### Crystals of space group P-43m: mean nearest-neighbour distance, maximum zone-centre phonon frequency without LO shift and minimum optical phonon frequency

For 8 crystals of space group P-43m we have calculated the mean nearest-neighbour distance, maximum zone-centre phonon frequency without LO shift and minimum optical phonon frequency with PET-OMat-S, using UPET, and the results are collected in the following table. Unlike the other columns, the mean atomic mass is not calculated but simply read off from the formula.

```
crystal   mean nearest-neighbour distance (Å)  max. phonon at Γ, no LO shift (cm⁻¹)  min. optical phonon at Γ (cm⁻¹)  mean atomic mass (u)
AlIn3As4                                2.572                                   311                             50.6                    84
In4Sb3N                                 2.499                                   379                             43.4                   105
AlGa3P4                                 2.382                                   418                             99.4                    45
Ga4Sb3N                                 2.308                                   402                             67.6                    82
In4PN3                                  2.262                                   465                             91.1                    67
Al4Sb3N                                 2.262                                   452                             80.8                    61
ZrHf3O8                                 2.098                                   712                           −132.0                    63
AlB3P4                                  2.065                                   693                            213.9                    23
```

- In most cases, a crystal with a larger mean nearest-neighbour distance has a lower maximum zone-centre phonon frequency without LO shift, though this should be read as a tendency rather than a strict rule.
- AlGa3P4 is one case that doesn't fit. Its mean nearest-neighbour distance of 2.382 Å is larger than the 2.308 Å of Ga4Sb3N. Its maximum zone-centre phonon frequency without LO shift of 418 cm⁻¹ is higher than the 402 cm⁻¹ of Ga4Sb3N.
- Along Al4Sb3N 2.262 Å, Ga4Sb3N 2.308 Å, In4Sb3N 2.499 Å, where only one element changes and it descends its group, the mean nearest-neighbour distance increases at every step.

A negative phonon frequency in this table is the conventional way of writing an imaginary one, so its presence indicates that the structure, as given, is not stable.